**The formation energies of crystals that contain nitrogen**

Calculations with LDA, performed in VASP, provide the formation energies of 16 crystals that contain nitrogen, which are shown in the table. The column for mean atomic mass comes from the chemical formula alone and not from the calculations.

\begin{tabular}{lrr}
\hline
crystal & formation energy (eV/atom) & mean atomic mass (u) \\
\hline
KCu2BN2 (I4/mmm) & -0.1306 & 34.17 \\
Sn3N4 (P6\_3/m) & 0.0237 & 58.88 \\
Hf6C5N (C2/m) & -1.2720 & 95.42 \\
Nb4CN3 (Cm) & -1.2729 & 53.21 \\
CuPN2 (I-42d) & -0.4966 & 30.63 \\
YScIn2N4 (P4mm) & -1.0831 & 52.44 \\
W4N3 (I4/mmm) & -0.2968 & 111.05 \\
ZrNbN2 (P4/mmm) & -1.7936 & 53.04 \\
Sc2Ga2InN5 (R-3m) & -1.0513 & 41.42 \\
ZrNb2CN2 (P3m1) & -1.2810 & 52.84 \\
ZnSnN2 (Pca2\_1) & -0.1706 & 53.03 \\
WMo3N2 (C2/m) & -0.5406 & 83.28 \\
V6AsN2 (P312) & -0.6985 & 45.40 \\
Zn4SiGe3N8 (P1) & -0.6618 & 38.72 \\
Al3Ga5Sb5N3 (P3m1) & 0.0082 & 67.52 \\
Ti4MoN5 (P-6m2) & -1.6790 & 35.75 \\
\hline
\end{tabular}

In this set, Sn3N4 stands at the top in formation energy, with 0.0237 eV/atom, and ZrNbN2 at the bottom, with −1.7936 eV/atom. For the crystals listed, the formation energy and the mean atomic mass appear to vary independently of each other. The mean formation energy is −1.4492 eV/atom among the 3 crystals that contain niobium and −0.6192 eV/atom among those that do not. Little separates Hf6C5N and ZrNb2CN2 in formation energy (−1.2720 eV/atom and −1.2810 eV/atom), but their mean atomic mass clearly differs, at 95.42 u and 52.84 u respectively.